**Results for point defects in crystals that contain antimony: change in volume per atom and maximum gap near the Fermi level**

For 8 point defects in crystals that contain antimony, the change in volume per atom and maximum gap near the Fermi level were calculated with PBEsol using the unnamed plane-wave code, and the results are collected in the table below.

```
crystal       crystal structure                      defect  change in volume (%)  max. gap near the Fermi level (eV)
Al2GaInSbAs3                 P1                      25% Ge                -1.399                                0.27
TaSbO5                       Pm   F-doped, cell of 28 atoms                 1.671                                1.01
Bi2Sb4Te7Se2                 Cm                     7.14% I                 1.992                                0.33
CuSbS2                     Pnma  Ag-doped, cell of 32 atoms                -1.024                                0.35
GaAlSb2                    P3m1  Mg-doped, cell of 48 atoms                 0.500                                0.31
Al6Sb3As2P                 P31m                    16.7% Se                -1.581                                0.31
MgTiNi2Sb2                I-42d                    6.25% Te                 0.102                                0.35
Al3In3Sb5As                Pmm2  Ga-doped, cell of 24 atoms                -1.613                                0.36
```

Of the crystals listed, Bi2Sb4Te7Se2 with 7.14% I has the largest change in volume per atom (1.992 %) and Ga-doped Al3In3Sb5As the smallest (-1.613 %). Sorting by change in volume per atom does not bring the maximum gap near the Fermi level into any recognisable order. The 3 crystals that contain arsenic have a mean change in volume per atom of -1.531 %, compared with 0.648 % for the rest.